For 10 crystals that contain hafnium, the band gaps were calculated with r2SCAN in VASP. The values are collected in the following table. All calculations start from structures relaxed beforehand with PBE+D3(BJ). The mean atomic mass follows from the chemical formula, so it does not depend on the calculations. Whether each of these crystals can actually be made is not established by such calculations. Some are known only on paper.

| crystal | structure | mean atomic mass (u) | band gap (eV) |
|---|---|---|---|
| HfTiF8 | P2 | 37.83 | 5.115 |
| HfTiCl8 | P2 | 51.00 | 2.656 |
| ZrHfCl8 | P2 | 55.33 | 3.992 |
| ZrHf2S6 | R-3 | 71.17 | 1.085 |
| HfTiBr8 | P2 | 86.56 | 1.991 |
| HfSn3Se6S2 | P3m1 | 89.38 | 0.856 |
| HfVSe4 | P-3m1 | 90.89 | 0.000 |
| HfPtSe2S2 | P3m1 | 99.27 | 0.535 |
| HfNbPtSe6 | P3m1 | 104.48 | 0.000 |
| HfTiI8 | P2 | 124.16 | 1.223 |

The band gap and the mean atomic mass tend to move in opposite directions: where the band gap is larger, the mean atomic mass is mostly lower. One counterexample is HfTiI8, whose band gap of 1.223 eV is larger than that of HfVSe4 (0.000 eV). Its mean atomic mass of 124.16 u is nevertheless higher than the 90.89 u found for HfVSe4. The series HfTiF8 5.115 eV, HfTiCl8 2.656 eV, HfTiBr8 1.991 eV, HfTiI8 1.223 eV differs in only one element, taken from successive rows of the same group. The band gap falls at each step.